## Minimum direct gap and effective hole mass for crystals of space group Cm: calculated values

For 9 crystals of space group Cm, we calculated minimum direct gap and effective hole mass with r2SCAN as implemented in VASP, and the results are collected below.

```
crystal        minimum direct gap (eV)  hole mass (mₑ)
ZrHfGe2O8                         4.48            2.41
ZrSi2Ge4SnO16                     2.85            1.48
HfGeSn2N4                         1.85            0.53
Si4GeC5                           2.38            0.46
MgCd4Te4S                         1.34            0.29
MgZnHgTe3                         1.25            0.24
Si13Ge                            0.97            0.21
Zn2Hg3Se2S3                       0.38            0.14
Ga3In2As5                         0.42            0.07
```

- The effective hole mass and the minimum direct gap tend to go up together: where the effective hole mass is larger, the minimum direct gap is mostly larger as well.
- The tendency does not hold for HfGeSn2N4 compared with Si4GeC5. Although the effective hole mass of HfGeSn2N4 is larger, at 0.53 mₑ against 0.46 mₑ, its minimum direct gap of 1.85 eV is smaller than the 2.38 eV of Si4GeC5.
- Looking at the effective hole mass, ZrHfGe2O8 sits at the top with 2.41 mₑ, while Ga3In2As5 is at the bottom with 0.07 mₑ.
- Taking the 5 crystals that contain germanium on their own gives a mean effective hole mass of 1.02 mₑ, against 0.18 mₑ for the others.